Listed below are the density, density of states near the Fermi level and volume per atom of 11 crystals that contain indium, as calculated in the unnamed plane-wave code with r2SCAN. Unlike the other columns, the mean atomic mass is not calculated but is determined by the formula alone.

| crystal | mean atomic mass (u) | density (g/cm³) | DOS within 0.2 eV of the Fermi level (states/eV per atom) | volume per atom (Å³) |
|---|---|---|---|---|
| Al2In2As3N (Amm2) | 65 | 4.982 | 0.10 | 21.763 |
| AlInTe2 (R-3m) | 99 | 5.742 | 0.16 | 28.701 |
| Ti3InC (Pm-3m) | 54 | 5.927 | 0.63 | 15.153 |
| TaInS2 (P6_3/mmc) | 90 | 7.115 | 0.37 | 20.999 |
| InSb (C2/m) | 118 | 7.214 | 0.50 | 27.228 |
| InCu (P-3m1) | 89 | 7.881 | 0.34 | 18.790 |
| InCo4Sn2Sb (I4/mmm) | 89 | 8.656 | 0.67 | 17.018 |
| Ti2InW (P4/mmm) | 99 | 9.406 | 0.59 | 17.407 |
| InAu (P-3m1) | 156 | 10.988 | 0.37 | 23.560 |
| In3Ir2 (P-3m1) | 146 | 12.456 | 0.57 | 19.435 |
| InPt5Pb (P4/mmm) | 185 | 17.027 | 0.41 | 18.076 |

On the whole, the volume per atom is smaller where the density of states near the Fermi level is higher. The tendency does not hold for InSb and InCu. The density of states near the Fermi level is 0.50 states/eV per atom for InSb and 0.34 states/eV per atom for InCu, but the volume per atom of InSb, 27.228 Å³, is larger than the 18.790 Å³ of InCu. Among these crystals, the volume per atom is largest for AlInTe2 (28.701 Å³) and smallest for Ti3InC (15.153 Å³).